We calculated the substitution energy, distance to the site's neighbours and change in volume per atom of 10 phosphorus-doped crystals at the PBE level with GPAW 26.7.0. The values are listed in the table below.

| crystal | crystal structure | defect | substitution energy (eV) | mean distance to neighbours (Å) | change in volume (%) |
|---|---|---|---|---|---|
| CsLi3S2 | P-3m1 | P-doped, cell of 36 atoms | 3.34 | 2.4002 | 0.8 |
| Si3Ge5 | P3m1 | P-doped, cell of 32 atoms | 0.31 | 2.4551 | 0.2 |
| Ge | P6_3/mmc | P-doped, cell of 32 atoms | 0.30 | 2.4756 | 0.0 |
| Si8Ge3Sn | P3m1 | P-doped, cell of 36 atoms | 0.42 | 2.3886 | −0.1 |
| Si2Ge3Sn | P3m1 | P-doped, cell of 24 atoms | 0.04 | 2.5500 | −0.8 |
| Si6GeSn | P-42m | P-doped, cell of 32 atoms | 0.35 | 2.3761 | −1.1 |
| Si5Ge3C2 | C2 | P-doped, cell of 30 atoms | 0.56 | 1.8990 | −1.5 |
| TeS3 | Im-3m | P-doped, cell of 32 atoms | −0.30 | 2.5009 | −1.6 |
| GeSe2 | I-42d | P-doped, cell of 24 atoms | 1.50 | 2.3533 | −1.8 |
| Ge2Sn | P3m1 | P-doped, cell of 24 atoms | 0.36 | 2.4839 | −1.8 |

Crystals with a larger distance to the site's neighbours generally have a lower substitution energy, although the trend is not without exceptions. The trend does not hold for P-doped CsLi3S2 and P-doped Si6GeSn. The distance to the site's neighbours is larger for P-doped CsLi3S2 (2.4002 Å) than for P-doped Si6GeSn (2.3761 Å), but the substitution energy of P-doped CsLi3S2, 3.34 eV, is higher than the 0.35 eV of P-doped Si6GeSn. The substitution energy ranges from −0.30 eV for P-doped TeS3 to 3.34 eV for P-doped CsLi3S2. P-doped CsLi3S2 and P-doped Si6GeSn have almost the same distance to the site's neighbours (2.4002 Å and 2.3761 Å) but clearly different values of substitution energy (3.34 eV and 0.35 eV). In all cases the defects carry no charge, and the energies assume that atoms are exchanged with the pure elements.